For 9 crystals that contain ruthenium, the density and volume per atom below were calculated with AM05 using VASP. The mean atomic mass is not calculated but follows from the formula.

| crystal | structure | density (g/cm³) | mean atomic mass (u) | volume per atom (Å³) |
|---|---|---|---|---|
| IrRuSiGe | P4mm | 12.301 | 98.50 | 13.30 |
| ZnNiRu2 | P4/mmm | 10.792 | 81.55 | 12.55 |
| InCuAgRu | Pmmm | 10.556 | 96.83 | 15.23 |
| IrRuW2O8 | Cmm2 | 10.042 | 65.75 | 10.87 |
| AlRu2Ge | P4/mmm | 9.516 | 75.44 | 13.16 |
| Al6CoRh2Ru3 | Cmmm | 7.852 | 60.82 | 12.86 |
| Al3Co2Ru | P4/mmm | 6.952 | 49.98 | 11.94 |
| RuSi2 | fluorite | 5.873 | 52.41 | 14.82 |
| KScRu2O6 | P4/mmm | 5.598 | 38.22 | 11.34 |

The density mostly follows the mean atomic mass, being higher in crystals whose mean atomic mass is higher. InCuAgRu is an exception: its mean atomic mass is higher than that of ZnNiRu2 (96.83 u against 81.55 u), yet its density is lower (10.556 g/cm³ against 10.792 g/cm³). Density equals the mean atomic mass divided by the volume per atom. With mass in u and volume in Å³, multiplying by 1.6605 gives g/cm³.